Transverse speed of sound and elastic constant C12 of crystals that contain cadmium

Below, the transverse speed of sound and elastic constant C12 of 12 crystals that contain cadmium are shown. These values were obtained from PBEsol calculations in the unnamed code.

| crystal | structure | transverse speed of sound (km/s) | C12 (GPa) |
|---|---|---|---|
| Cd3Hg2SeS4 | I-4m2 | 1.628 | 37.8 |
| Cd3Te2Se | P3m1 | 1.575 | 34.0 |
| In2CdSiO6 | R-3 | 3.223 | 144.2 |
| CdPtTeSe | P4/mmm | 1.827 | 115.2 |
| In2CdS4 | spinel | 2.184 | 64.5 |
| InCd2AgSe4 | I-42m | 1.612 | 47.5 |
| ZnGaIn3CdO8 | R3m | 2.816 | 119.0 |
| ZnCdCu2O4 | P4/mmm | 2.370 | 156.9 |
| CdAg2Au | P-3m1 | 1.517 | 109.2 |
| Cd3Hg2Te5 | R3m | 1.451 | 32.4 |
| MgZnCd2Te4 | I-4 | 1.692 | 35.5 |
| MgZnCd2Se4 | I-4 | 1.879 | 46.6 |

At the top of the range in transverse speed of sound stands In2CdSiO6, with 3.223 km/s. At the bottom stands Cd3Hg2Te5, with 1.451 km/s. On the whole, the transverse speed of sound is higher in crystals whose elastic constant C12 is higher. The trend is not without exceptions.

One exception is CdAg2Au compared with MgZnCd2Te4: CdAg2Au has the higher elastic constant C12 of the two (109.2 GPa against 35.5 GPa), yet its transverse speed of sound is lower (1.517 km/s against 1.692 km/s). A further exception is given by CdPtTeSe and In2CdS4. The elastic constant C12 of CdPtTeSe is higher, 115.2 GPa compared with 64.5 GPa. Its transverse speed of sound, however, is lower: 1.827 km/s for CdPtTeSe, 2.184 km/s for In2CdS4. A mean transverse speed of sound of 2.803 km/s is obtained for the 3 crystals that contain oxygen. The remaining crystals give 1.707 km/s.